**Ionisation energy and electron affinity of films with (100) faces that contain germanium**

The table lists the ionisation energy and electron affinity of 11 films with (100) faces that contain germanium, calculated with PBEsol in VASP. The calculations used structures previously relaxed with PBE.

```
crystal           crystal structure             film  ionisation energy (eV)  electron affinity (eV)
Ti3Pt3SiGe2(100)              I-4m2            8.4 Å                   4.355                    4.27
Sc2GeTe4(100)                 I-4m2            8.9 Å                   4.817                    4.24
Si5Ge2C(100)                    I-4            5.3 Å                   4.899                    4.29
Si2Ge3Sn(100)                 I-4m2  8.2 Å, H-capped                   4.387                    3.57
Si3Ge2Sn(100)                  Imm2  6.1 Å, H-capped                   4.588                    3.58
TiPtSiGe(100)                Pmn2_1            3.6 Å                   4.120                    4.10
SiGeO4(100)                    Cmmm           12.3 Å                   8.075                    5.66
ZrGeO4(100)                    Cmmm            6.6 Å                   7.915                    6.32
NaAlGe(100)                  P4/nmm            4.2 Å                   3.170                    3.08
Mg6SiGeSn(100)                 Imm2            9.2 Å                   3.827                    3.45
Si2Ge2SnC(100)                 Imm2            3.8 Å                   4.940                    4.13
```

With 6.32 eV, ZrGeO4(100) shows the largest electron affinity of the crystals listed, whereas NaAlGe(100) shows the smallest electron affinity, 3.08 eV. For the majority of entries, a higher ionisation energy is accompanied by a larger electron affinity. Si2Ge3Sn(100) and TiPtSiGe(100) depart from this tendency. Si2Ge3Sn(100) has the higher ionisation energy (4.387 eV against 4.120 eV), yet its electron affinity (3.57 eV) is smaller than that of TiPtSiGe(100) (4.10 eV). Si3Ge2Sn(100) and Ti3Pt3SiGe2(100) do not follow the tendency either. The ionisation energy of Si3Ge2Sn(100) (4.588 eV) is higher than that of Ti3Pt3SiGe2(100) (4.355 eV), and the electron affinity of Si3Ge2Sn(100) (3.58 eV) is nevertheless smaller than that of Ti3Pt3SiGe2(100) (4.27 eV). Averaged over the 4 crystals that contain tin, the electron affinity is 3.68 eV. For the remaining crystals, the mean is 4.57 eV.